For 9 crystals that contain zinc, UPET calculations at the PET-OMAD-S+D3(BJ) level give the density and mean nearest-neighbour distance shown below.

| crystal | structure | density (g/cm³) | mean nearest-neighbour distance (Å) |
|---|---|---|---|
| Zn4Te3Se | Pmm2 | 5.9 | 2.51 |
| ZnCd3Se4 | P2_1 | 5.8 | 2.51 |
| CdZnS2 | P3m1 | 4.7 | 2.35 |
| Mg6ZnO7 | R-3m | 4.2 | 2.09 |
| CdZnS2 | R3m | 4.7 | 2.35 |
| Mg3Zn5O8 | Pm | 4.7 | 1.96 |
| MgZn5Al4N8 | C2 | 4.4 | 1.90 |
| Mg2ZnSi3N6 | Cm | 3.7 | 1.77 |
| Zn5TeSeS3 | Imm2 | 5.0 | 2.36 |

A higher density tends to go with a larger mean nearest-neighbour distance. Mg3Zn5O8 and Mg6ZnO7 break the pattern. The density of Mg3Zn5O8 is higher (4.7 g/cm³ against 4.2 g/cm³), but its mean nearest-neighbour distance is smaller (1.96 Å against 2.09 Å).